Here are 6 crystals that contain titanium, with their density of states at the Fermi level and density as calculated with PBE+D3(BJ) using GPAW.

| crystal | structure | DOS at the Fermi level (states/eV per atom) | density (g/cm³) |
|---|---|---|---|
| TiWSeS3 | P3m1 | 0.3 | 6.13 |
| TiSnSe4 | P2/m | 0.3 | 5.74 |
| TiMoS4 | P-6m2 | 0.2 | 4.25 |
| TiMoSe2S2 | P-6m2 | 0.2 | 5.34 |
| TiMoSe2S2 | P3m1 | 0.2 | 5.33 |
| TiS2 | CdI2 type | 0.2 | 3.46 |

Where the density of states at the Fermi level is higher, the density is mostly higher too.